## A table of density of states near the Fermi level and defect formation energy for lithium interstitials

In this example, VASP and PBE+D3(BJ) were used to calculate the density of states near the Fermi level and defect formation energy for 10 lithium interstitials, and the results are collected in the table below.

```
crystal,crystal structure,defect,DOS within 0.4 eV of the Fermi level (states/eV per atom),defect formation energy (eV)
PtSnSe3S,P3m1,"Li interstitial, cell of 25 atoms",0.220,-1.46
GaTe,P6_3/mmc,"Li interstitial, cell of 33 atoms",0.105,-0.49
NbWSe2S2,P-6m2,"Li interstitial, cell of 25 atoms",0.331,-1.84
Ti2TaSnSe8,P2/m,"Li interstitial, cell of 25 atoms",0.382,-1.86
Hf3TeSe3S2,P3m1,"Li interstitial, cell of 37 atoms",0.210,-1.65
SnO,P4/nmm,"Li interstitial, −0.75% biaxial strain in the (001) plane, cell of 33 atoms",0.067,0.02
TiSe2,CdI2 type,"Li interstitial, −3.6% biaxial strain in the (0001) plane, cell of 28 atoms",0.363,-1.67
TiSn2Se6,R-3,"Li interstitial, cell of 37 atoms",0.408,-2.28
HfTe2,CdI2 type,"Li interstitial, +1.2% biaxial strain in the (0001) plane, cell of 28 atoms",0.288,-1.37
ZrHfTe2Se2,P3m1,"Li interstitial, cell of 25 atoms",0.275,-1.62
```

The highest density of states near the Fermi level belongs to the Li interstitial in TiSn2Se6, at 0.408 states/eV per atom. At the other end sits the Li interstitial in SnO, whose density of states near the Fermi level of 0.067 states/eV per atom is the lowest in the table. As a general pattern, the density of states near the Fermi level tends to be lower where the defect formation energy is higher. Some crystals may not follow it. Looking closely, the Li interstitial in HfTe2 and the Li interstitial in Hf3TeSe3S2 do not fit the pattern. The defect formation energy is −1.37 eV for the Li interstitial in HfTe2 and −1.65 eV for the Li interstitial in Hf3TeSe3S2, while the density of states near the Fermi level is 0.288 states/eV per atom for the Li interstitial in HfTe2 and 0.210 states/eV per atom for the Li interstitial in Hf3TeSe3S2, so the density of states near the Fermi level of the Li interstitial in HfTe2 is higher. The 3 crystals that contain titanium have a mean density of states near the Fermi level of 0.384 states/eV per atom. For the others, the mean is 0.214 states/eV per atom.

All defects here are neutral. Their energies refer to atoms exchanged with the pure elements.